We calculate the mean nearest-neighbour distance, band gap and density of 14 crystals that contain magnesium. We use TM and run the calculations in VASP 6.6.1. The table below shows the results. We list the mean atomic mass for comparison. It comes from the formula, not from the calculations.

\begin{tabular}{lrrrr}
\hline
crystal & mean nearest-neighbour distance (Å) & band gap (eV) & density (g/cm³) & mean atomic mass (u) \\
\hline
MgWSe4 (P2/c) & 2.456 & 0.000 & 6.250 & 87.34 \\
MgInSb (half-Heusler) & 3.021 & 0.000 & 5.103 & 86.96 \\
MgTe (NiAs type) & 2.947 & 0.995 & 4.928 & 75.95 \\
Mg3BeTe4 (P-43m) & 2.587 & 2.595 & 4.088 & 74.04 \\
MgCd3S4 (P-43m) & 2.476 & 1.768 & 4.162 & 61.22 \\
Y3MgN (Pm-3m) & 2.630 & 0.000 & 4.417 & 61.01 \\
MgHfN2 (R-3m) & 2.213 & 1.224 & 8.655 & 57.70 \\
MgAgP (P4/nmm) & 2.609 & 0.000 & 5.252 & 54.38 \\
CaMg3Se4 (Cm) & 2.583 & 2.696 & 3.191 & 53.61 \\
LiMgSb (half-Heusler) & 2.714 & 0.000 & 4.126 & 51.00 \\
Mg7Pd3 (Im-3m) & 2.703 & 0.000 & 4.141 & 48.94 \\
MgZrN2 (R-3m) & 2.237 & 1.069 & 5.235 & 35.89 \\
MgS (zinc blende) & 2.440 & 3.689 & 2.093 & 28.18 \\
MgSiO3 (Cmcm) & 1.850 & 5.167 & 4.090 & 20.08 \\
\hline
\end{tabular}

The mean nearest-neighbour distance and the band gap tend to move in opposite directions. A larger mean nearest-neighbour distance usually goes with a smaller band gap. MgZrN2 has a mean nearest-neighbour distance of 2.237 Å and a band gap of 1.069 eV. CaMg3Se4 has a larger mean nearest-neighbour distance, 2.583 Å. Its band gap, 2.696 eV, is nonetheless larger. This pair goes against the trend. A similar mean nearest-neighbour distance does not mean a similar band gap. MgWSe4 has 2.456 Å and MgS has 2.440 Å, but the band gap is 0.000 eV for MgWSe4 and 3.689 eV for MgS.